## Computed density and formation energy of crystals that contain sulfur

The table below lists 14 crystals that contain sulfur with their density and formation energy. All of these values come from rVV10 calculations run in the unnamed plane-wave code.

| crystal | density (g/cm³) | formation energy (eV/atom) |
|---|---|---|
| Re2WTe2Se2S2 (P3m1) | 8.687 | −0.16 |
| Pt3PbSe4S4 (P2/m) | 7.852 | −0.29 |
| WMoSe2S2 (P3m1) | 6.975 | −0.72 |
| VPtSe2S2 (C2/m) | 6.346 | −0.52 |
| Ta3NbS8 (P-3m1) | 6.176 | −1.14 |
| WSnTeS3 (P2_1/m) | 5.997 | −0.32 |
| InBiS3 (R3m) | 5.592 | −0.57 |
| NbWMo2S8 (P-6m2) | 5.309 | −0.99 |
| Ti3Te4S2 (P1) | 5.138 | −0.80 |
| Ge2SeS (Pmn2_1) | 4.511 | −0.34 |
| GeSnSb4S8 (R-3m) | 4.505 | −0.40 |
| Ge2SeS (P2_1/m) | 4.502 | −0.34 |
| ZrSn3S8 (P-3m1) | 4.152 | −0.80 |
| ZnCoS2 (P-4m2) | 4.084 | −0.37 |

In this table there is no clear connection between the formation energy and the density. For the 3 crystals that contain germanium, the density averages 4.506 g/cm³, compared with 6.028 g/cm³ for the remaining ones.